This table gathers calculated volume per atom and density for 14 crystals of space group P6_3/mmc. The calculations were done in VASP with PBE. The mean atomic mass simply follows from each formula and does not come from the calculations.

| crystal | volume per atom (Å³) | mean atomic mass (u) | density (g/cm³) |
|---|---|---|---|
| Na3Bi | 31.547 | 69.49 | 3.7 |
| CsPdCl3 | 28.666 | 69.14 | 4.0 |
| VHI | 23.660 | 59.62 | 4.2 |
| ScTlS2 | 23.526 | 78.36 | 5.5 |
| NbP | 19.393 | 61.94 | 5.3 |
| TiRuSn | 16.939 | 89.22 | 8.7 |
| BaNaPdH3 | 16.594 | 44.96 | 4.5 |
| BaReO3 | 15.611 | 74.31 | 7.9 |
| Mo2AlC | 13.365 | 57.72 | 7.2 |
| NbMn2 | 13.147 | 67.59 | 8.5 |
| NbCo2 | 12.707 | 70.26 | 9.2 |
| CoAgO2 | 11.234 | 49.70 | 7.3 |
| V4InC3 | 11.141 | 44.33 | 6.6 |
| Ni2Si | 11.015 | 48.49 | 7.3 |

The density and the volume per atom mostly move in opposite directions here. The tendency does not hold everywhere. Compare TiRuSn and V4InC3: the density is 8.7 g/cm³ for TiRuSn and 6.6 g/cm³ for V4InC3, while the volume per atom is 16.939 Å³ for TiRuSn and 11.141 Å³ for V4InC3, so the volume per atom of TiRuSn is larger. It may seem odd that TiRuSn is denser than V4InC3 while taking up more room per atom. The explanation is the mean atomic mass, which is 89.22 u for TiRuSn and 44.33 u for V4InC3. Because density is this mass divided by the volume per atom, the heavier atoms decide the comparison. Na3Bi has the largest volume per atom here, 31.547 Å³, while Ni2Si has the smallest volume per atom, 11.015 Å³.